## Defect formation energy and maximum shift of a host atom in a set of point defects in crystals that contain carbon

This table collects calculated defect formation energy and maximum shift of a host atom for 15 point defects in crystals that contain carbon, obtained with PET-OMat-S in UPET 0.3.1.

| crystal | crystal structure | defect | defect formation energy (eV) | max. shift of a host atom (Å) |
|---|---|---|---|---|
| TiTaNb2C4 | P2/m | Ta vacancy, cell of 31 atoms | 5.11 | 0.07 |
| SnC | zinc blende | C-on-Sn antisite, cell of 32 atoms | 5.08 | 0.50 |
| TiMoC2 | R-3m | Ti vacancy, cell of 27 atoms | 4.86 | 0.12 |
| HfNb2VC4 | R3m | Nb vacancy (site 1 of 2), cell of 31 atoms | 4.66 | 0.09 |
| Zr4CN3 | P4/mmm | Zr vacancy (site 2 of 3), +2.4% biaxial strain in the (001) plane, cell of 31 atoms | 4.44 | 0.10 |
| Ta3NbC4 | Cmmm | Ta vacancy (site 1 of 2), cell of 31 atoms | 3.73 | 0.08 |
| Hf4CN3 | I4/mmm | N vacancy (site 1 of 2), cell of 31 atoms | 3.55 | 0.06 |
| MoSi2C3 | P3m1 | C vacancy (site 2 of 6), cell of 47 atoms | 3.20 | 0.12 |
| YCI | – | I vacancy, sheet, cell of 23 atoms | 2.43 | 0.15 |
| Si7C | Cm | C-on-Si antisite (site 3 of 7), cell of 32 atoms | 2.40 | 0.33 |
| Hf2Ti2C3N | R3m | C-on-N antisite, cell of 32 atoms | 1.89 | 0.01 |
| Si3GeC2 | P3m1 | Ge-on-C antisite (site 2 of 2), cell of 24 atoms | 1.04 | 0.37 |
| Si4Ge2SnC3 | R3m | Li interstitial, cell of 31 atoms | 0.70 | 0.14 |
| Zr2Ta5C7 | C2/m | C vacancy (site 2 of 4), cell of 27 atoms | 0.59 | 0.11 |
| Hf3TiC4 | C2/m | Hf-on-Ti antisite, cell of 32 atoms | -0.44 | 0.04 |

The maximum shift of a host atom of the C-on-Sn antisite in SnC, 0.50 Å, is the largest value in the table, and that of the C-on-N antisite in Hf2Ti2C3N, 0.01 Å, is the smallest. For these crystals, knowing the maximum shift of a host atom says little about the defect formation energy. Taking the 4 crystals that contain hafnium separately, their mean maximum shift of a host atom is 0.05 Å, compared with 0.19 Å for the remaining crystals. Only neutral defects are considered, and each energy assumes that atoms are exchanged with the pure elements.